So far I have finished 13 crystals that contain potassium. The table shows their band gap, Poisson's ratio, volume per atom and elastic constant C12, all calculated with r2SCAN in the unnamed code.

```
crystal	structure	band gap (eV)	Poisson's ratio	volume per atom (Å³)	C12 (GPa)
KNa2CuO2	I4mm	2.0	0.4209	16.75	15.15
K2PdC2	P-3m1	1.6	0.3114	23.83	18.45
K2WCl6	Fm-3m	0.0	0.2955	26.13	14.07
K4CdAs2	R-3m	1.0	0.2905	38.44	9.45
K4I3Cl	Im-3m	4.2	0.2844	36.82	4.31
K2SeBr6	Fm-3m	1.9	0.2813	32.17	11.51
RbKBr2	P4/mmm	4.8	0.2733	33.30	6.10
KI	rock salt	4.6	0.2727	44.59	3.40
KCl	rock salt	5.8	0.2701	31.15	5.77
KTiS2	P-3m1	0.0	0.2479	20.71	34.94
KClO3	R3m	5.5	0.2456	16.19	14.10
KSnSb	P6_3mc	0.5	0.2413	36.81	15.32
K2TaSbO6	Fm-3m	3.4	0.2210	12.55	78.85
```

I looked for a trend between Poisson's ratio and band gap but found none that is clear in these data.